Calculated maximum atomic spin moment and band gap on the k-point mesh for crystals that contain oxygen

Calculations with r2SCAN in VASP 6.6.1 were carried out for 10 crystals that contain oxygen, and the resulting maximum atomic spin moment and band gap on the k-point mesh are collected in the table. Structural relaxation was done separately with PBE+U, and the relaxed structures were used as input. A gap below 0.1 eV counts as zero. The column with the mean atomic mass is derived from the formula, not from the calculated results.

```
crystal       structure  max. spin moment of an atom (μB)  mean atomic mass (u)  gap on the k-point mesh (eV)
CaLaNi2O5        P4/mmm                               1.2                 41.82                           0.0
VTl2O2F            C2/m                               1.8                 85.12                           0.0
Li4NiCuO4          Aea2                               1.8                 21.40                           0.1
VAlW2O8            P2/c                               1.9                 47.80                           0.2
BaCo3Ir4O12        Im-3                               2.3                 63.75                           0.0
Ca5Cr5O14         P-3m1                               2.7                 28.51                           0.0
Mg2Fe2OF6         Fd-3m                               3.7                 26.39                           1.1
Fe2SeO6            P321                               4.1                 31.85                           1.0
NaFeW2O8           P2/c                               4.1                 47.88                           1.9
K2MnNiO3     P2_12_12_1                               4.4                 34.26                           0.8
```

Averaged over the 3 crystals that contain iron, the band gap on the k-point mesh comes to 1.3 eV, while the other crystals give a mean of 0.2 eV. On the whole, maximum atomic spin moment increases along with band gap on the k-point mesh: where the band gap on the k-point mesh is larger, the maximum atomic spin moment is usually larger too. An exception is found for Li4NiCuO4 and BaCo3Ir4O12: Li4NiCuO4 has the larger band gap on the k-point mesh of the two (0.1 eV against 0.0 eV), yet its maximum atomic spin moment is smaller (1.8 μB against 2.3 μB). A further exception is found for VAlW2O8 and Ca5Cr5O14: VAlW2O8 has the larger band gap on the k-point mesh of the two (0.2 eV against 0.0 eV), yet its maximum atomic spin moment is smaller (1.9 μB against 2.7 μB).